Calculated values of the band gaps for 15 crystals of four elements are summarized below. The calculations used HSE06@PBE as implemented in GPAW 26.7.0. Relaxation of the crystal structures had been carried out earlier, with rVV10. The mean atomic mass in the table is not a result of the calculations but follows directly from the formula.

```
crystal	mean atomic mass (u)	band gap (eV)
WMoTe2Se2 (P-6m2)	115	1.16
YGe2SbTe5 (P3m1)	110	0.78
SiPbTeC (R3m)	94	0.55
ZrPt3Se4S4 (P2/m)	93	0.53
Pt4Se3SO4 (P3m1)	93	0.67
Ge4Te2SeS (Pm)	82	1.14
Cd2AsPSe6 (R3)	80	1.62
SiPb2N2Cl2 (C2/m)	77	3.01
Ge4TeSe2S (Pm)	76	1.20
Ge2SnPbS4 (Pm)	75	1.61
GeSnSb4S8 (C2/m)	67	0.78
ZnGeSn2O4 (Pm)	55	1.27
ZnGeSn2O4 (P4/nmm)	55	1.56
Ge4NClF4 (Cm)	42	3.56
AgBP2S6 (C2)	37	2.07
```

The largest band gap in the table belongs to Ge4NClF4 (3.56 eV), and the smallest to ZrPt3Se4S4 (0.53 eV). A higher mean atomic mass is mostly accompanied by a smaller band gap in this set, though not in every case. SiPb2N2Cl2 runs against this trend. Its mean atomic mass is higher than that of ZnGeSn2O4 (Pm) (77 u against 55 u), yet its band gap is larger (3.01 eV against 1.27 eV). With almost equal mean atomic masses (77 u for SiPb2N2Cl2, 76 u for Ge4TeSe2S), the two crystals still differ distinctly in band gap: 3.01 eV against 1.20 eV. These results do not indicate whether the crystals can all be made. Some of them have so far existed only on paper.